# Calculated change in volume per atom and distance to the site's neighbours for point defects in crystals that contain calcium

In this exercise we look at 10 point defects in crystals that contain calcium. Their change in volume per atom and distance to the site's neighbours were calculated with SevenNet-l3i5+D3(BJ), using SevenNet 0.13.0, and are listed in the table.

| crystal | crystal structure | defect | change in volume (%) | mean distance to neighbours (Å) |
|---|---|---|---|---|
| SrCa4S5 | R-3m | Cl-doped, cell of 30 atoms | -0.140 | 2.940 |
| Ca2H2BrCl | P4mm | Se-doped, cell of 24 atoms | -1.006 | 2.929 |
| CaHF | half-Heusler | Ba-doped, cell of 24 atoms | 6.454 | 2.537 |
| CaP | P-62m | Te-doped, cell of 36 atoms | 1.903 | 2.537 |
| Ca3GeO | Pm-3m | Cl-doped, cell of 40 atoms | 3.136 | 2.535 |
| CaF2 | Pnma | Bi-doped, cell of 24 atoms | 3.885 | 2.512 |
| Ca3PbO | Pm-3m | N-doped, cell of 35 atoms | -0.034 | 2.381 |
| CaTiO3 | Pnma | 25% Ta | 2.731 | 1.991 |
| K2CaC2O6 | R-3m | 12.5% Al | 3.046 | 1.686 |
| Ca3BN3 | P4/mmm | C-doped, cell of 28 atoms | 1.198 | 1.443 |

For the distance to the site's neighbours, the extremes are Cl-doped SrCa4S5 at 2.940 Å and C-doped Ca3BN3 at 1.443 Å. In this table, no clear link between the distance to the site's neighbours and the change in volume per atom can be seen. Similar distance to the site's neighbours does not mean similar change in volume per atom. For Ba-doped CaHF and Cl-doped Ca3GeO the distance to the site's neighbours is 2.537 Å and 2.535 Å, the change in volume per atom 6.454 % and 3.136 %.